Calculated effective electron mass and effective hole mass are given for 8 crystals that contain germanium, using LDA as implemented in CP2K. The structures used here come from relaxations with PBE.

| crystal | structure | electron mass (mₑ) | hole mass (mₑ) |
|---|---|---|---|
| Si3GeSn4O16 | Imm2 | 0.230 | 1.613 |
| SiGeSn2O8 | Immm | 0.201 | 1.606 |
| Ge3SnO8 | Pmmm | 0.160 | 1.492 |
| ZrSi3Ge2N8 | Pm | 0.546 | 1.170 |
| SiGe5N8 | R-3m | 0.388 | 0.785 |
| Si4GeC5 | R3m | 0.320 | 0.603 |
| Ge5Te4S | Cm | 0.226 | 0.253 |
| Ge5Te3SeS | Cm | 0.190 | 0.252 |

The largest effective electron mass in the table belongs to ZrSi3Ge2N8 (0.546 mₑ), the smallest to Ge3SnO8 (0.160 mₑ). We see no systematic dependence of effective hole mass on effective electron mass here.